The table lists mean nearest-neighbour distance and minimum direct gap for 15 sheets that contain germanium, calculated with PBEsol in the unnamed plane-wave code.

| crystal | mean nearest-neighbour distance (Å) | minimum direct gap (eV) |
|---|---|---|
| Sc4GeSnTe4Se4 | 2.706 | 0.2 |
| GeSnSb4Te4Se4 | 2.842 | 0.2 |
| GeSb2Te4 | 2.947 | 0.6 |
| GeTe | 2.697 | 0.8 |
| GeSe | 2.501 | 0.9 |
| Ge3BiSb5Te12 | 2.962 | 0.9 |
| Ge2BrN | 2.160 | 1.0 |
| CdGeSn2O4 | 2.092 | 1.4 |
| TiGeO3 | 1.916 | 2.1 |
| Ge4Br4NCl | 2.253 | 2.2 |
| MgGeSn2O4 | 2.025 | 2.5 |
| ZnGeSn2O4 | 2.007 | 2.6 |
| GeSnO2 | 2.042 | 2.6 |
| GeO | 1.942 | 2.8 |
| Ge4NClF4 | 1.969 | 3.3 |

Averaged over the 5 crystals that contain tellurium, the minimum direct gap is 0.5 eV, while the remaining crystals average 2.1 eV. There is a general tendency for a larger mean nearest-neighbour distance to go with a smaller minimum direct gap. A departure from this pattern is seen for GeSnO2 and TiGeO3. Their mean nearest-neighbour distances are 2.042 Å and 1.916 Å, so GeSnO2 has the larger mean nearest-neighbour distance, but the minimum direct gaps are 2.6 eV and 2.1 eV, so the minimum direct gap of GeSnO2 is larger.